# A table of mean nearest-neighbour distance and density for elemental crystals

The table below lists the mean nearest-neighbour distance and density of 8 elemental crystals. All values were calculated with PET-MAD-S 1.6+D3(BJ) in UPET.

```json
[
  {"crystal": "Te", "structure": "P3_121", "mean nearest-neighbour distance (Å)": 2.84, "density (g/cm³)": 6.07},
  {"crystal": "Br", "structure": "Cmce", "mean nearest-neighbour distance (Å)": 2.35, "density (g/cm³)": 4.24},
  {"crystal": "C", "structure": "I4/mmm", "mean nearest-neighbour distance (Å)": 1.52, "density (g/cm³)": 3.37},
  {"crystal": "O", "structure": "P3_221", "mean nearest-neighbour distance (Å)": 1.43, "density (g/cm³)": 2.36},
  {"crystal": "N", "structure": "R-3c", "mean nearest-neighbour distance (Å)": 1.09, "density (g/cm³)": 1.10},
  {"crystal": "I", "structure": "Cmce", "mean nearest-neighbour distance (Å)": 2.78, "density (g/cm³)": 5.22},
  {"crystal": "S", "structure": "P3_121", "mean nearest-neighbour distance (Å)": 2.07, "density (g/cm³)": 2.14},
  {"crystal": "H", "structure": "Cmce", "mean nearest-neighbour distance (Å)": 0.74, "density (g/cm³)": 0.14}
]
```

The density ranges from 0.14 g/cm³ for H to 6.07 g/cm³ for Te. There is a general tendency for the density to be higher where the mean nearest-neighbour distance is larger. The trend does not hold for S and C. Although the mean nearest-neighbour distance of S is larger (2.07 Å compared with 1.52 Å), its density of 2.14 g/cm³ is lower than the 3.37 g/cm³ of C.